# Table of band gap, effective hole mass and effective electron mass for crystals that contain lanthanum

The band gap, effective hole mass and effective electron mass in this table belong to 10 crystals that contain lanthanum and result from calculations with PBE in VASP 6.6.1. The structures come from an earlier relaxation with PBEsol, not with the method used here. The formula alone fixes the mean atomic mass, so this column does not come from the calculations.

```
crystal      structure  band gap (eV)  hole mass (mₑ)  electron mass (mₑ)  mean atomic mass (u)
LaY3Al4O12       Im-3m          3.033           0.783                 0.5                 35.28
La4ZrHf2O12        R-3          4.138           1.134                 2.4                 62.94
La4Zr2HfO12        R-3          4.139           1.134                 1.5                 58.35
LaAl2BiO6     P4_2/mcm          2.934           1.058                 0.5                 49.78
La4Y2O9             R3          4.031           2.478                 1.2                 58.50
La2ReO5           P4/n          0.847           2.109                 1.1                 68.00
LaTaSn2O6         Pmm2          1.062           0.681                 0.4                 65.33
LaNbO4            Cmmm          2.002           1.345                 0.8                 49.30
KLaC2O6         Pmn2_1          3.883           2.181                 1.9                 29.80
LaSc2S4Br       P4/mmm          0.764           0.623                 0.7                 54.62
```

Sort the table by effective hole mass, and the effective electron mass mostly increases along with it. La4Y2O9 does not fit this tendency: its effective hole mass is larger than that of La4ZrHf2O12 (2.478 mₑ against 1.134 mₑ), yet its effective electron mass is smaller, 1.2 mₑ against 2.4 mₑ. The effective electron mass ranges from 0.4 mₑ for LaTaSn2O6 up to 2.4 mₑ for La4ZrHf2O12.